**Fermi velocity and density of states near the Fermi level in crystals that contain hafnium, calculated values**

Calculated data: Fermi velocity and density of states near the Fermi level of 10 crystals that contain hafnium. Method: PBEsol. Program: SIESTA 5.4.2. The calculations use structures relaxed beforehand with PBE. The mean atomic mass is given for reference. It follows directly from the formula.

```
crystal	structure	mean Fermi velocity (×10⁵ m/s)	DOS within 0.2 eV of the Fermi level (states/eV per atom)	mean atomic mass (u)
ZrHfCN	R3m	8.49	0.2	73.9
HfNbCN	R3m	6.69	0.3	74.4
HfMoCN	R3m	5.11	0.4	75.1
ZrHfCN	P3m1	5.05	0.3	73.9
HfTiN2	P-6m2	4.99	0.3	63.6
HfNbCN	P3m1	4.76	0.2	74.4
HfSi	NiAs type	4.66	0.3	103.3
Hf2Ag	I4/mmm	4.60	0.4	155.0
HfWSi2	P4/mmm	3.88	0.6	104.6
HfNbSiC	R3m	3.43	0.7	77.9
```

There is a tendency here. Crystals with a higher mean atomic mass usually have a lower Fermi velocity. Compare HfNbCN (R3m) with HfTiN2. HfNbCN (R3m) has the higher mean atomic mass (74.4 u against 63.6 u), but its Fermi velocity is higher (6.69 ×10⁵ m/s against 4.99 ×10⁵ m/s). Similar mean atomic mass does not mean similar Fermi velocity here. ZrHfCN (R3m) and HfMoCN have 73.9 u and 75.1 u, but 8.49 ×10⁵ m/s and 5.11 ×10⁵ m/s. The Fermi velocity of ZrHfCN (R3m) is 8.49 ×10⁵ m/s, the highest here. The Fermi velocity of HfNbSiC is 3.43 ×10⁵ m/s, the lowest here. The mean Fermi velocity is 5.85 ×10⁵ m/s over the 6 crystals that contain nitrogen. Over the others it is 4.14 ×10⁵ m/s.